Below, the band gaps of 14 crystals that contain selenium are shown. These values were obtained from PW91 calculations in Quantum ESPRESSO. A separate method, PBE, was used earlier to relax the structures. The mean atomic mass is fixed by the formula. It is not obtained from the calculations.

```
crystal       structure  band gap (eV)  mean atomic mass (u)
CdHg6Te5Se2         R3m          0.000                 150.8
Pb4Te2SeS          P2/m          0.608                 149.4
NbAu3Se4          P-43m          0.397                 125.0
Te5Se                C2          0.285                 119.5
HfSe2          P4_2/nmc          0.174                 112.1
NbAu3SeS3           R3m          0.427                 107.4
Cd5TeSe2S2        I-4m2          0.364                  91.2
PdSe2              Pa-3          0.000                  88.1
Zn5Cd5Se8S2          Cm          0.587                  79.2
ZnCd5SeS5          P3m1          0.661                  72.2
Zn5TeSe2S2        I-4m2          0.966                  67.7
Al2CuAgSe2S2         P1          1.165                  55.9
MgZn4Se2S3          R3m          1.399                  54.0
Mg5TeSe2S2        I-4m2          1.814                  47.1
```

The band gap and the mean atomic mass tend to move in opposite directions. A larger band gap is mostly found with a lower mean atomic mass. One exception is Pb4Te2SeS compared with PdSe2: Pb4Te2SeS has the larger band gap of the two (0.608 eV against 0.000 eV), yet its mean atomic mass is higher (149.4 u against 88.1 u). The crystals that contain sulfur number 9. A mean band gap of 0.888 eV is found for them, against 0.171 eV for the rest.